Fermi velocity and density of states near the Fermi level across crystals that contain titanium

I ran SCAN calculations in VASP 6.6.1 for 14 crystals that contain titanium. The table gives their Fermi velocity and density of states near the Fermi level. The geometries come from an earlier relaxation with PBE. That is not the method behind the values here. Unlike the other columns, the mean atomic mass is fixed by the formula.

| crystal | structure | mean atomic mass (u) | mean Fermi velocity (×10⁵ m/s) | DOS within 0.2 eV of the Fermi level (states/eV per atom) |
|---|---|---|---|---|
| TiTaC2 | P4/mmm | 63.21 | 7.17 | 0.3 |
| ZrTiN2 | R-3m | 41.78 | 6.82 | 0.4 |
| TiNbC2 | P4/mmm | 41.20 | 6.63 | 0.3 |
| TiWCN | R3m | 64.43 | 6.45 | 0.3 |
| Ti2CN | R-3m | 30.44 | 6.19 | 0.3 |
| TiTaC2 | P-6m2 | 63.21 | 6.15 | 0.3 |
| TiWN2 | R-3m | 64.93 | 5.96 | 0.5 |
| ZrTiGe2 | Amm2 | 71.09 | 4.04 | 0.4 |
| TiCu2W | Pmm2 | 89.70 | 3.87 | 0.8 |
| TiTaCu2 | Pmm2 | 88.98 | 3.60 | 0.7 |
| ZrTiC | R3m | 50.37 | 3.28 | 0.6 |
| TiCo2Ag | P-6m2 | 68.40 | 3.13 | 0.7 |
| TiAl2Co | R-3m | 40.19 | 2.79 | 0.7 |
| TiTaN2 | Imm2 | 64.21 | 2.50 | 0.7 |

- Crystals with a higher density of states near the Fermi level mostly have a lower Fermi velocity. It is a tendency, not a strict rule.
- ZrTiN2 is one case that doesn't fit. Its density of states near the Fermi level of 0.4 states/eV per atom is higher than the 0.3 states/eV per atom of TiTaC2 (P-6m2). Its Fermi velocity of 6.82 ×10⁵ m/s is higher than the 6.15 ×10⁵ m/s of TiTaC2 (P-6m2).
- TiTaC2 (P4/mmm) comes out with the highest Fermi velocity, 7.17 ×10⁵ m/s. At the other end is TiTaN2, with 2.50 ×10⁵ m/s.
- Split the table by whether the crystals contain carbon. The 6 that do average 5.98 ×10⁵ m/s in Fermi velocity, the others 4.09 ×10⁵ m/s.